# Lattice parameter c, volume per atom and density of crystals of space group C222

Let me start with what is in the table: 8 crystals of space group C222 and their lattice parameter c, volume per atom and density, each value from a UPET 0.3.1 calculation with PET-OMAD-S+D3(BJ).

```json
[
  {"crystal": "AlIn2As3", "c (Å)": 5.896, "volume per atom (Å³)": 25.51, "density (g/cm³)": 5.2},
  {"crystal": "HfSi2O6", "c (Å)": 5.968, "volume per atom (Å³)": 16.75, "density (g/cm³)": 3.6},
  {"crystal": "Si2SnO6", "c (Å)": 5.861, "volume per atom (Å³)": 15.99, "density (g/cm³)": 3.1},
  {"crystal": "TiSi2O6", "c (Å)": 5.806, "volume per atom (Å³)": 15.54, "density (g/cm³)": 2.4},
  {"crystal": "Al2Ga4P3N3", "c (Å)": 4.923, "volume per atom (Å³)": 14.66, "density (g/cm³)": 4.4},
  {"crystal": "W2MoSi6", "c (Å)": 6.528, "volume per atom (Å³)": 12.87, "density (g/cm³)": 9.1},
  {"crystal": "WMo2Si6", "c (Å)": 6.513, "volume per atom (Å³)": 12.83, "density (g/cm³)": 7.8},
  {"crystal": "Cr2MoSi6", "c (Å)": 6.326, "volume per atom (Å³)": 11.81, "density (g/cm³)": 5.8}
]
```

Nothing in the table has a density above that of W2MoSi6, 9.1 g/cm³, or below that of TiSi2O6, 2.4 g/cm³. There's a trend here: go to a higher density and the lattice parameter c tends to be larger too. Take Al2Ga4P3N3 and Si2SnO6, though. The density of Al2Ga4P3N3 is higher, 4.4 g/cm³ to 3.1 g/cm³, but its lattice parameter c, at 4.923 Å, is smaller than the 5.861 Å of Si2SnO6. On average, the 3 crystals that contain molybdenum come to a density of 7.6 g/cm³, while the remaining crystals average 3.7 g/cm³.